## Outward shift of the neighbours and maximum gap near the Fermi level of point defects in crystals that contain tellurium

The following values of outward shift of the neighbours and maximum gap near the Fermi level were obtained by calculation for 17 point defects in crystals that contain tellurium. All calculations used LDA as implemented in CP2K.

\begin{tabular}{lrrrr}
\hline
crystal & crystal structure & defect & mean outward shift of neighbours (Å) & max. gap near the Fermi level (eV) \\
\hline
CdPbTeSe & R3m & Pb vacancy, +3\% biaxial strain in the (0001) plane, cell of 27 atoms & 0.158 & 0.48 \\
Cd2TeSe & C222 & Te-on-Se antisite (site 2 of 2), cell of 24 atoms & 0.127 & 0.49 \\
CdPb3Te2Se2 & R-3m & Te-on-Se antisite, cell of 32 atoms & 0.091 & 0.27 \\
TlBiTeSe & R3m & Bi vacancy, cell of 27 atoms & 0.070 & 0.41 \\
Ge2As2Te5 & P-3m1 & As vacancy, cell of 35 atoms & -0.013 & 0.31 \\
MoTeSe & P-6m2 & Se-on-Te antisite, cell of 24 atoms & -0.038 & 0.58 \\
GeBiSbTe4 & R3m & Sb-on-Bi antisite, cell of 28 atoms & -0.041 & 0.22 \\
BiSbTeSe2 & – & Sb vacancy, sheet, cell of 19 atoms & -0.043 & 0.66 \\
Ge3TeSeS & Cm & S-on-Se antisite, cell of 24 atoms & -0.044 & 0.33 \\
Pb2TeSe & C2/m & Pb vacancy (next to 2 Se and 4 Te), cell of 23 atoms & -0.052 & 0.39 \\
Al2TeSe & – & Se-on-Te antisite, sheet, cell of 36 atoms & -0.069 & 1.71 \\
BiSb5Te6Se3 & Cm & Te vacancy (site 5 of 6), cell of 44 atoms & -0.113 & 0.38 \\
GeBi2Te4 & R3m & Ge-on-Bi antisite (site 2 of 2), cell of 28 atoms & -0.114 & 0.38 \\
ScGe2SbTe5 & P3m1 & Sc-on-Sb antisite, cell of 36 atoms & -0.149 & 0.54 \\
MoTe2 & P6\_3/mmc & Mo-on-Te antisite, −2\% biaxial strain in the (0001) plane, cell of 24 atoms & -0.152 & 0.28 \\
In4TeSe2S & P3m1 & Se vacancy (site 1 of 2), cell of 31 atoms & -0.237 & 0.24 \\
CdTe & zinc blende & Cd vacancy, cell of 31 atoms & -0.320 & 0.78 \\
\hline
\end{tabular}

The outward shift of the neighbours does not follow the maximum gap near the Fermi level in any evident way here. A mean outward shift of the neighbours of 0.066 Å is found for the 3 crystals that contain lead, and one of −0.081 Å for the others. The largest outward shift of the neighbours in the table is that of the Pb vacancy in CdPbTeSe, at 0.158 Å, and the smallest is that of the Cd vacancy in CdTe, at −0.320 Å.